Crystals of three elements, with net spin moment per atom, density of states near the Fermi level and degree of spin polarisation near the Fermi level

Given below are net spin moment per atom, density of states near the Fermi level and degree of spin polarisation near the Fermi level of 6 crystals of three elements, as calculated with AM05 using Quantum ESPRESSO 7.5. Relaxation of the structures was done earlier, with PBEsol, a different method.

| crystal | structure | net moment per atom (μB) | DOS within 0.2 eV of the Fermi level (states/eV per atom) | degree of spin polarisation (%) |
|---|---|---|---|---|
| MnGaCo2 | Heusler | 1.0 | 0.61 | 65.8 |
| CrCo2Si | Heusler | 1.0 | 0.60 | 91.7 |
| HfCrSb2 | P-3m1 | 0.7 | 0.63 | 27.6 |
| CaCo2O6 | P-31m | 0.4 | 0.56 | 88.9 |
| CaIr2O6 | P-31m | 0.2 | 0.77 | 53.6 |
| CaRh2O6 | P-31m | 0.2 | 0.90 | 30.8 |

Of all entries, CaRh2O6 has the highest density of states near the Fermi level (0.90 states/eV per atom) and CaCo2O6 the lowest (0.56 states/eV per atom). A higher degree of spin polarisation near the Fermi level mostly goes with a lower density of states near the Fermi level here. The trend is not followed by CrCo2Si and CaCo2O6. The degree of spin polarisation near the Fermi level of CrCo2Si is higher (91.7 %, against 88.9 % for CaCo2O6), while the density of states near the Fermi level of CrCo2Si, at 0.60 states/eV per atom, is higher than the 0.56 states/eV per atom of CaCo2O6. The density of states near the Fermi level goes up at some steps and down at others as one element moves down its group: CaCo2O6 0.56 states/eV per atom, CaRh2O6 0.90 states/eV per atom, CaIr2O6 0.77 states/eV per atom.